**Lattice parameter a, Debye temperature, longitudinal speed of sound and shear modulus of crystals of space group Pm**

Below are 7 crystals of space group Pm. For each one the table gives the lattice parameter a, Debye temperature, longitudinal speed of sound and shear modulus, as calculated with CHGNet 0.3.0 in the chgnet package. These results do not show which of the crystals can be made, and some of them have only ever existed on paper.

```
crystal          a (Å)  elastic Debye temperature (K)  longitudinal speed of sound (km/s)  shear modulus (GPa)
AlGaIn2N4       5.3587                            389                                 5.8                 45.2
Mg3CdO4         5.3380                            373                                 5.9                 26.9
Li4Mn3FeAs4O16  4.9699                            336                                 4.6                 21.0
Li4MnFe3As4O16  4.9627                            343                                 4.8                 22.1
LiNbFeBiO6      4.9169                            299                                 3.9                 25.6
ZrWSi2O8        4.5133                            539                                 6.9                 76.2
HfWSi2O8        4.4981                            500                                 6.6                 78.1
```

There is a general tendency for the longitudinal speed of sound to be higher in crystals whose Debye temperature is higher. Exceptions exist. Take AlGaIn2N4: its Debye temperature, 389 K, is higher than that of Mg3CdO4, 373 K. Yet its longitudinal speed of sound, 5.8 km/s, is lower than that of Mg3CdO4, 5.9 km/s. At the top end of the longitudinal speed of sound range sits ZrWSi2O8 with 6.9 km/s, and at the bottom end sits LiNbFeBiO6 with 3.9 km/s.